For 6 crystals with the bcc structure, the Fermi velocity and density of states near the Fermi level were computed with PBE+SOC. The program used was FLEUR. The table summarises the results. These calculations start from crystal structures that had been relaxed with PBE.

```
crystal,mean Fermi velocity (×10⁵ m/s),DOS within 0.2 eV of the Fermi level (states/eV per atom)
Ag,13.66,0.292
In,13.98,0.491
Mo,7.71,0.624
Ta,5.72,1.407
Nb,5.49,1.551
Ti,2.95,2.307
```

The density of states near the Fermi level ranges from 0.292 states/eV per atom for Ag to 2.307 states/eV per atom for Ti. There is a general tendency for the density of states near the Fermi level to be lower where the Fermi velocity is higher. The trend does not hold for In and Ag. Although the Fermi velocity of In is higher (13.98 ×10⁵ m/s compared with 13.66 ×10⁵ m/s), its density of states near the Fermi level of 0.491 states/eV per atom is higher than the 0.292 states/eV per atom of Ag.